Crystals of space group Pmm2: calculated Young's modulus, Debye temperature and bulk modulus

This memo reports the Young's modulus, Debye temperature and bulk modulus of 21 crystals of space group Pmm2. All values were calculated with MACE-MPA-0 using MACE 0.3.16.

| crystal | Young's modulus (GPa) | elastic Debye temperature (K) | bulk modulus (GPa) |
|---|---|---|---|
| Ca2Ag2SbAs | 47.9 | 209.09 | 40.37 |
| CdHgSeS | 35.7 | 160.08 | 43.34 |
| Al2GaIn3Sb3As3 | 58.4 | 228.73 | 50.26 |
| Si2Ge3Sn2C | 46.5 | 221.67 | 57.42 |
| Ag12Sn3Sb | 50.5 | 174.45 | 65.38 |
| LiNbSO | 71.9 | 349.59 | 81.77 |
| CuAu2Pd3Sn2 | 57.4 | 168.15 | 114.85 |
| Ni4BiAs3 | 105.5 | 281.36 | 117.83 |
| ZrHf2TaO8 | 62.8 | 257.77 | 120.42 |
| RbLiTa2O6 | 188.6 | 462.43 | 124.39 |
| CoAgAu2 | 79.2 | 187.79 | 125.04 |
| Zn5Pt3 | 102.3 | 233.25 | 132.96 |
| Si3GeSnC3 | 159.4 | 502.81 | 136.36 |
| Ba2SrZr3O9 | 200.0 | 498.03 | 145.31 |
| AlNiCuRh | 156.9 | 381.79 | 162.69 |
| Ti2TaCo8Ni | 254.8 | 471.38 | 206.33 |
| NbCrSiC | 174.1 | 463.58 | 215.30 |
| ZrHf2NbN4 | 289.9 | 472.76 | 268.72 |
| NiRu3 | 375.3 | 502.47 | 296.71 |
| HfTiNb2N4 | 421.0 | 642.73 | 300.24 |
| VMoN2 | 384.7 | 687.49 | 338.57 |

As a rule, though not without exceptions, the crystals with the higher Young's modulus are also those with the higher bulk modulus. One exception is RbLiTa2O6, compared with AlNiCuRh. Although the Young's modulus of RbLiTa2O6 is higher (188.6 GPa against 156.9 GPa), its bulk modulus (124.39 GPa) is lower than that of AlNiCuRh (162.69 GPa). The highest bulk modulus in the table belongs to VMoN2 (338.57 GPa). The lowest belongs to Ca2Ag2SbAs (40.37 GPa).